Reading a table of crystals of two elements: density of states near the Fermi level and Fermi velocity

The table below lists the density of states near the Fermi level and Fermi velocity of 9 crystals of two elements, all calculated with PBEsol in GPAW. It should be borne in mind that the atomic positions and cell shapes come from a prior relaxation with rev-vdW-DF2.

```
crystal  structure  DOS within 0.2 eV of the Fermi level (states/eV per atom)  mean Fermi velocity (×10⁵ m/s)
PdBi2       I4/mmm                                                       0.41                           8.641
PdSn2       I4/mmm                                                       0.50                           8.400
PdPb2       I4/mmm                                                       0.60                           7.528
NiTe2    CdI2 type                                                       0.56                           5.760
CrTe2        P-3m1                                                       0.50                           5.221
TiSe2    CdI2 type                                                       0.31                           3.948
FeCl2         R-3m                                                       0.76                           1.599
FeCl2    CdI2 type                                                       0.76                           1.585
FeI2         P-3m1                                                       1.46                           0.714
```

No crystal in the table exceeds the density of states near the Fermi level of FeI2, which is 1.46 states/eV per atom, and none falls below that of TiSe2, which is 0.31 states/eV per atom. As a general tendency, where the density of states near the Fermi level is higher, the Fermi velocity is lower. Compare PdPb2 with TiSe2: PdPb2 has the higher density of states near the Fermi level, 0.60 states/eV per atom as against 0.31 states/eV per atom, and yet its Fermi velocity (7.528 ×10⁵ m/s) is higher than that of TiSe2 (3.948 ×10⁵ m/s). Splitting the table, the mean density of states near the Fermi level is 0.99 states/eV per atom for the 3 crystals that contain iron and 0.48 states/eV per atom for the remaining ones.